## Films with (11-20) faces: ionisation energy and minimum direct gap

Data: ionisation energy and minimum direct gap of 11 films with (11-20) faces, each value calculated in CP2K 2026.2 with revPBE+D3(BJ). The geometries come from an earlier relaxation with PBEsol.

```
crystal            crystal structure    film  ionisation energy (eV)  minimum direct gap (eV)
MgZnCd2S4(11-20)                P3m1   6.0 Å                   6.029                     2.52
InGaZnO4(11-20)                  R3m   8.3 Å                   5.961                     1.66
Al5SbAs4(11-20)                  R3m   4.1 Å                   5.580                     1.96
MgO(11-20)                  wurtzite   9.9 Å                   5.356                     3.11
AlGa2In2P5(11-20)                R3m   6.0 Å                   5.334                     0.71
ZnSiN2(11-20)                   P3m1   6.1 Å                   5.263                     1.38
GaAlAs2(11-20)                   R3m   6.0 Å                   5.114                     0.47
NaBiS2(11-20)                   R-3m  16.1 Å                   4.689                     1.57
GaIn3AsN3(11-20)                P3m1   5.4 Å                   4.689                     0.55
Li2SnN2(11-20)                 P-3m1   4.9 Å                   4.135                     0.51
LaLuCO(11-20)                    R3m   7.1 Å                   2.376                     0.75
```

In the table, MgO(11-20) has the largest minimum direct gap, at 3.11 eV, and GaAlAs2(11-20) has the smallest minimum direct gap, at 0.47 eV. A higher ionisation energy generally goes with a larger minimum direct gap. Compare GaAlAs2(11-20) with LaLuCO(11-20): the ionisation energy is 5.114 eV and 2.376 eV, so GaAlAs2(11-20) has the higher ionisation energy. The minimum direct gap of GaAlAs2(11-20) (0.47 eV) is nevertheless smaller than that of LaLuCO(11-20) (0.75 eV). AlGa2In2P5(11-20) and NaBiS2(11-20) deviate too: the higher ionisation energy belongs to AlGa2In2P5(11-20) (5.334 eV, against 4.689 eV for NaBiS2(11-20)), but so does the smaller minimum direct gap (0.71 eV, against 1.57 eV). The ionisation energy is almost equal for MgO(11-20) and AlGa2In2P5(11-20), at 5.356 eV and 5.334 eV. Their minimum direct gap differs clearly: 3.11 eV against 0.71 eV. The 4 crystals that contain gallium have a mean minimum direct gap of 0.85 eV. The others have a mean of 1.69 eV.